# Calculated net spin moment per atom, degree of spin polarisation near the Fermi level and density of states near the Fermi level of crystals that contain ruthenium

This table gives the net spin moment per atom, degree of spin polarisation near the Fermi level and density of states near the Fermi level of 12 crystals that contain ruthenium as calculated with LDA in GPAW. Structural relaxation was not part of these runs. It had been done before, with PBE. Unlike the other columns, the mean atomic mass needs no calculation. It is fixed by the chemical formula.

| crystal | structure | mean atomic mass (u) | net moment per atom (μB) | degree of spin polarisation (%) | DOS within 0.2 eV of the Fermi level (states/eV per atom) |
|---|---|---|---|---|---|
| BaSrRu2O6 | Imm2 | 52.31 | 0.286 | 3.9 | 0.691 |
| Co3Ir2Ru | P3m1 | 110.38 | 0.762 | 6.3 | 1.103 |
| BaRuO3 | cubic perovskite | 57.28 | 0.285 | 6.8 | 0.733 |
| SrCaRu2O6 | I-42m | 42.58 | 0.243 | 12.4 | 0.777 |
| SrRu2PbO6 | Imm2 | 59.30 | 0.249 | 14.9 | 0.755 |
| Co2CuRu | P-6m2 | 70.62 | 0.588 | 20.7 | 1.016 |
| CaRu2PbO6 | I-42m | 54.54 | 0.214 | 24.9 | 0.794 |
| Co5Ru | P2/m | 65.96 | 1.242 | 29.2 | 1.579 |
| Co2NiRu3 | P4/mmm | 79.96 | 0.517 | 36.4 | 1.656 |
| NbRuO4 | Cmmm | 43.00 | 0.131 | 38.1 | 0.659 |
| TaRuO4 | Cmmm | 57.67 | 0.122 | 40.5 | 0.653 |
| LaRuBi2O6 | R3 | 75.39 | 0.099 | 90.9 | 0.525 |

No crystal here exceeds Co5Ru in net spin moment per atom, which reaches 1.242 μB, and none falls below LaRuBi2O6, which comes to 0.099 μB. As a rule, where the density of states near the Fermi level is higher, the net spin moment per atom is larger too. Compare CaRu2PbO6 with BaSrRu2O6: although CaRu2PbO6 has the higher density of states near the Fermi level, 0.794 states/eV per atom as opposed to 0.691 states/eV per atom, its net spin moment per atom (0.214 μB) is smaller than that of BaSrRu2O6 (0.286 μB). The tendency is broken by SrCaRu2O6 and BaRuO3 as well. Here the higher density of states near the Fermi level belongs to SrCaRu2O6, 0.777 states/eV per atom as opposed to 0.733 states/eV per atom, whereas the net spin moment per atom is smaller for SrCaRu2O6 (0.243 μB) than for BaRuO3 (0.285 μB). A mean net spin moment per atom of 0.204 μB is found for the 8 crystals that contain oxygen, compared with 0.777 μB for all others.